Table of density and bulk modulus for crystals that contain indium

For 6 crystals that contain indium, the density and bulk modulus were calculated with PBE using VASP, and the results are collected in the table below. Note on the mean atomic mass: it follows from the composition and is not an output of the calculations.

<table>
<tr><th>crystal</th><th>structure</th><th>density (g/cm³)</th><th>bulk modulus (GPa)</th><th>mean atomic mass (u)</th></tr>
<tr><td>InP</td><td>NiAs type</td><td>5.6</td><td>71</td><td>72.90</td></tr>
<tr><td>GaIn2As2N</td><td>I-4m2</td><td>5.7</td><td>69</td><td>77.20</td></tr>
<tr><td>Ga2In3P5</td><td>I-4m2</td><td>4.4</td><td>66</td><td>63.88</td></tr>
<tr><td>In2AsP</td><td>I-42d</td><td>5.0</td><td>54</td><td>83.88</td></tr>
<tr><td>GaInAs2</td><td>R3m</td><td>5.2</td><td>53</td><td>83.60</td></tr>
<tr><td>Al2In3Sb3As2</td><td>Imm2</td><td>4.9</td><td>46</td><td>91.35</td></tr>
</table>

In terms of bulk modulus, the extremes are InP (71 GPa) and Al2In3Sb3As2 (46 GPa). As a rule, though not in every case, the mean atomic mass is lower where the bulk modulus is higher. InP and Ga2In3P5 go against this tendency. InP has the higher bulk modulus (71 GPa against 66 GPa), yet its mean atomic mass is higher (72.90 u against 63.88 u).